### Table of crystals of two elements with their computed maximum zone-centre phonon frequency without LO shift, density, bulk modulus and transverse speed of sound

What you see in the table are the maximum zone-centre phonon frequency without LO shift, density, bulk modulus and transverse speed of sound of 8 crystals of two elements, calculated with PET-OMAD-S using UPET.

```
crystal              max. phonon at Γ, no LO shift (cm⁻¹)  density (g/cm³)  bulk modulus (GPa)  transverse speed of sound (km/s)
Al3Ni2 (P-3m1)                                     375.00             4.88               131.8                             4.236
BaF2 (fluorite)                                    235.96             4.99                63.4                             2.108
PbBr2 (Pnma)                                       141.18             6.78                19.9                             0.946
NbCu (P4/mmm)                                      235.08             8.95               164.5                             2.445
NbMo2 (Fmmm)                                       227.05             9.87               222.0                             2.766
MgAu (CsCl type)                                   205.24            10.66                85.6                             1.726
V3Ir (Pm-3n)                                       313.88            10.85               235.2                             3.201
MgPt2 (cubic Laves)                                277.02            13.59               171.8                             2.353
```

As a rough pattern, crystals with a higher transverse speed of sound also tend to have a higher bulk modulus, though not every pair follows it. Not every pair fits. For Al3Ni2 the transverse speed of sound is 4.236 km/s and for NbMo2 it is 2.766 km/s, so Al3Ni2 is ahead there. Its bulk modulus, however, is lower: 131.8 GPa for Al3Ni2, 222.0 GPa for NbMo2. Of all the crystals here, V3Ir has the highest bulk modulus, at 235.2 GPa, and PbBr2 has the lowest, at 19.9 GPa.